Calculations with r2SCAN in GPAW supply the lattice parameter a and lattice parameter b of 7 crystals of space group Immm that contain carbon, and the table collects the results.

| crystal | a (Å) | b (Å) |
|---|---|---|
| Ta3NbSiC3 | 4.647 | 4.6850 |
| LiC | 3.621 | 4.8362 |
| Sc3RuC4 | 3.320 | 4.4909 |
| Zr3CN2 | 3.271 | 4.6163 |
| ZrTa2C3 | 3.204 | 4.5437 |
| ZrW2C3 | 3.126 | 4.4695 |
| Ta2VC3 | 3.098 | 4.3844 |

The two ends of the table in lattice parameter a are Ta3NbSiC3, with 4.647 Å, and Ta2VC3, with 3.098 Å, the former having the largest lattice parameter a and the latter the smallest lattice parameter a. Crystals with a larger lattice parameter b tend to have a larger lattice parameter a as well, although this is a tendency rather than a strict rule. Compare LiC with Ta3NbSiC3: LiC has the larger lattice parameter b, 4.8362 Å against 4.6850 Å, while its lattice parameter a of 3.621 Å is smaller than the 4.647 Å of Ta3NbSiC3. The 3 crystals that contain zirconium have a mean lattice parameter a of 3.200 Å, compared with 3.671 Å for the remaining ones.